MACE was used to compute the maximum zone-centre phonon frequency without LO shift, minimum optical phonon frequency and volume per atom of 7 crystals of space group R32 with MACE-MPA-0. The table collects the results.

| crystal | max. phonon at Γ, no LO shift (cm⁻¹) | min. optical phonon at Γ (cm⁻¹) | volume per atom (Å³) |
|---|---|---|---|
| KP2HO6 | 1088.23 | −1230.24 | 8.3 |
| HfAl2PbO6 | 750.39 | −219.78 | 10.9 |
| KLiNb2O6 | 864.64 | −221.98 | 12.5 |
| SrSc2TiO6 | 729.19 | −319.56 | 13.0 |
| BaSc2SnO6 | 703.22 | −168.36 | 14.0 |
| KLiNb2S6 | 388.97 | −143.13 | 21.6 |
| KLiNb2Se6 | 238.29 | −74.31 | 25.1 |

As a rule, the volume per atom goes down as the maximum zone-centre phonon frequency without LO shift goes up. It is a tendency, not a law. The tendency does not hold for KLiNb2O6 and HfAl2PbO6. With 864.64 cm⁻¹ against 750.39 cm⁻¹, KLiNb2O6 has the higher maximum zone-centre phonon frequency without LO shift, but with 12.5 Å³ against 10.9 Å³, its volume per atom is larger. The maximum zone-centre phonon frequency without LO shift ranges from 238.29 cm⁻¹ for KLiNb2Se6 up to 1088.23 cm⁻¹ for KP2HO6. Group the crystals by whether they contain niobium. The 3 that do have a mean maximum zone-centre phonon frequency without LO shift of 497.30 cm⁻¹. The others have 817.76 cm⁻¹. The maximum zone-centre phonon frequency without LO shift drops steadily in the series KLiNb2O6 864.64 cm⁻¹, KLiNb2S6 388.97 cm⁻¹, KLiNb2Se6 238.29 cm⁻¹. Each step replaces one element with the next one down the same group.

A minus sign in this table has a special meaning. It marks an imaginary phonon frequency. Such a frequency tells us the structure cannot stay stable as it is.